Crystals of space group Pmm2: Fermi velocity, volume per atom and density of states near the Fermi level

The table below lists Fermi velocity, volume per atom and density of states near the Fermi level for 12 crystals of space group Pmm2, calculated with r2SCAN in VASP.

\begin{tabular}{lrrr}
\hline
crystal & mean Fermi velocity (×10⁵ m/s) & volume per atom (Å³) & DOS within 0.2 eV of the Fermi level (states/eV per atom) \\
\hline
CrWN2 & 3.3 & 9.175 & 0.627 \\
MnFe3 & 3.1 & 9.974 & 1.081 \\
NbWC2 & 3.8 & 10.998 & 0.594 \\
TiSiC2 & 5.1 & 11.290 & 0.344 \\
NiIrSiGe & 5.7 & 13.220 & 0.280 \\
CoPtW2 & 4.8 & 14.211 & 0.534 \\
CuRuWMo & 4.2 & 14.224 & 0.709 \\
NiPtW2 & 3.9 & 14.339 & 0.655 \\
TiMoSi2 & 5.6 & 14.511 & 0.426 \\
TaGeSnC & 4.7 & 19.543 & 0.487 \\
MgHf2Nb & 2.2 & 20.944 & 0.914 \\
ScHf2Nb & 3.3 & 21.517 & 0.795 \\
\hline
\end{tabular}

Of all entries, MnFe3 shows the highest density of states near the Fermi level and NiIrSiGe the lowest: 1.081 states/eV per atom against 0.280 states/eV per atom. Fermi velocity and density of states near the Fermi level tend to move in opposite directions: where Fermi velocity is higher, density of states near the Fermi level is usually lower. An exception: CuRuWMo has a Fermi velocity of 4.2 ×10⁵ m/s against 3.3 ×10⁵ m/s for CrWN2, so the higher value, but a density of states near the Fermi level of 0.709 states/eV per atom against 0.627 states/eV per atom, which is higher. Of the crystals, 3 contain silicon. Their density of states near the Fermi level averages 0.350 states/eV per atom, against 0.711 states/eV per atom for the remainder.